## Table: degree of spin polarisation near the Fermi level, maximum atomic spin moment and density of states near the Fermi level of crystals that contain nickel

This table collects calculated degree of spin polarisation near the Fermi level, maximum atomic spin moment and density of states near the Fermi level for 10 crystals that contain nickel. The calculations used LDA and were carried out in SIESTA. The crystal structures were relaxed with PBEsol before these calculations. The column for mean atomic mass is derived from the formula of each crystal and involves no calculation.

```json
[
  {"crystal": "Ni3Pd", "structure": "Pmmn", "degree of spin polarisation (%)": 82.28, "mean atomic mass (u)": 71, "max. spin moment of an atom (μB)": 0.68, "DOS within 0.2 eV of the Fermi level (states/eV per atom)": 1.939},
  {"crystal": "Ni3Au", "structure": "Cu3Au type", "degree of spin polarisation (%)": 76.77, "mean atomic mass (u)": 93, "max. spin moment of an atom (μB)": 0.46, "DOS within 0.2 eV of the Fermi level (states/eV per atom)": 1.726},
  {"crystal": "Fe2CoNi2", "structure": "R-3m", "degree of spin polarisation (%)": 23.47, "mean atomic mass (u)": 58, "max. spin moment of an atom (μB)": 2.20, "DOS within 0.2 eV of the Fermi level (states/eV per atom)": 1.414},
  {"crystal": "MnCo2Ni5", "structure": "Cmmm", "degree of spin polarisation (%)": 29.28, "mean atomic mass (u)": 58, "max. spin moment of an atom (μB)": 2.65, "DOS within 0.2 eV of the Fermi level (states/eV per atom)": 1.322},
  {"crystal": "FeNiSbBr", "structure": "P3m1", "degree of spin polarisation (%)": 63.94, "mean atomic mass (u)": 79, "max. spin moment of an atom (μB)": 2.15, "DOS within 0.2 eV of the Fermi level (states/eV per atom)": 1.319},
  {"crystal": "Co2Ni3Pd", "structure": "P3m1", "degree of spin polarisation (%)": 72.20, "mean atomic mass (u)": 67, "max. spin moment of an atom (μB)": 1.71, "DOS within 0.2 eV of the Fermi level (states/eV per atom)": 1.238},
  {"crystal": "FeCo3Ni3Pd", "structure": "P-4m2", "degree of spin polarisation (%)": 64.67, "mean atomic mass (u)": 64, "max. spin moment of an atom (μB)": 2.51, "DOS within 0.2 eV of the Fermi level (states/eV per atom)": 1.157},
  {"crystal": "Fe2Ni", "structure": "Cmme", "degree of spin polarisation (%)": 1.92, "mean atomic mass (u)": 57, "max. spin moment of an atom (μB)": 2.32, "DOS within 0.2 eV of the Fermi level (states/eV per atom)": 1.096},
  {"crystal": "Tl2NiSnTe4", "structure": "I-42m", "degree of spin polarisation (%)": 3.32, "mean atomic mass (u)": 137, "max. spin moment of an atom (μB)": 0.07, "DOS within 0.2 eV of the Fermi level (states/eV per atom)": 0.840},
  {"crystal": "NiAuO2", "structure": "P6_3/mmc", "degree of spin polarisation (%)": 39.20, "mean atomic mass (u)": 72, "max. spin moment of an atom (μB)": 0.39, "DOS within 0.2 eV of the Fermi level (states/eV per atom)": 0.625}
]
```

The mean atomic mass mostly decreases as the maximum atomic spin moment increases, with some exceptions. One exception is FeNiSbBr compared with Ni3Pd. Its maximum atomic spin moment of 2.15 μB exceeds the 0.68 μB of Ni3Pd, while its mean atomic mass of 79 u is higher than the 71 u of Ni3Pd.